Crystals that contain arsenic, calculated density and volume per atom

The table lists the density and volume per atom of 14 crystals that contain arsenic, calculated with PBE in the unnamed code. The mean atomic mass follows directly from the formula and was not calculated.

| crystal | structure | density (g/cm³) | volume per atom (Å³) | mean atomic mass (u) |
|---|---|---|---|---|
| B2SbAs | P-4m2 | 5.64 | 16.06 | 54.58 |
| AsP | rock salt | 4.98 | 17.67 | 52.95 |
| TiAsS3 | cubic perovskite | 3.54 | 20.54 | 43.79 |
| GaAs3 | P6_3/mmc | 5.89 | 20.76 | 73.62 |
| Ga2BAs3 | Amm2 | 4.97 | 20.89 | 62.50 |
| Mg2As | P6/mmm | 3.27 | 20.93 | 41.18 |
| GaAsSe2 | P6/mmm | 5.99 | 20.96 | 75.65 |
| AlAs5 | I4/mmm | 5.21 | 21.32 | 66.93 |
| AlAs5 | P6/mmm | 5.21 | 21.34 | 66.93 |
| CaHfAs2 | P-3m1 | 6.49 | 23.56 | 92.10 |
| Al2InAs3 | I-4m2 | 4.30 | 25.35 | 65.59 |
| Cd2As | antifluorite | 6.50 | 25.52 | 99.91 |
| Sb3As2 | R-3c | 5.53 | 30.96 | 103.02 |
| InSb2As3 | Fd-3m | 4.42 | 36.52 | 97.18 |

Mean atomic mass and density mostly rise together: a higher mean atomic mass usually means a higher density. Counterexample: InSb2As3 and B2SbAs. Mean atomic mass: 97.18 u and 54.58 u. Density: 4.42 g/cm³ and 5.64 g/cm³. So InSb2As3 has the higher mean atomic mass and yet the lower density. Density is mean atomic mass over volume per atom. For InSb2As3 the denominator is 36.52 Å³, for B2SbAs it is 16.06 Å³, and this difference outweighs the heavier atoms of InSb2As3. Hence InSb2As3 is less dense than B2SbAs.